For 12 crystals of space group R32 that contain oxygen we have calculated the formation energy, effective hole mass and volume per atom with PBEsol, and the runs were done in Quantum ESPRESSO 7.5. The results are tabulated below.

```
crystal     formation energy (eV/atom)  hole mass (mₑ)  volume per atom (Å³)
CaZrAl2O6                       -3.163             1.0                   9.8
YAl2InO6                        -2.846             0.8                  10.0
ScAlO3                          -3.299             1.2                  10.0
BaTiAl2O6                       -2.775             1.0                  10.8
BaZrAl2O6                       -2.973             1.0                  10.8
Ta2CuAgO6                       -2.030             3.1                  11.4
ScInO3                          -2.591             1.4                  12.2
RbLiTa2O6                       -2.644             1.9                  12.4
RbBe2BO3F2                      -2.879             2.5                  12.6
ZrCdO3                          -2.474             1.5                  13.2
SrTiBi2O6                       -1.913             0.6                  16.1
KCd2BO3F2                       -1.921             2.2                  19.8
```

There is a general tendency in the table for a higher formation energy to go with a larger volume per atom, although it does not hold for every pair. Ta2CuAgO6 goes against this: its formation energy is higher than that of RbBe2BO3F2 (-2.030 eV/atom against -2.879 eV/atom), yet its volume per atom is smaller (11.4 Å³ against 12.6 Å³). YAl2InO6 and BaZrAl2O6 are a further exception: YAl2InO6 has the higher formation energy (-2.846 eV/atom against -2.973 eV/atom), yet its volume per atom is smaller, at 10.0 Å³ against 10.8 Å³. Volume per atom runs from 9.8 Å³ for CaZrAl2O6 up to 19.8 Å³ for KCd2BO3F2.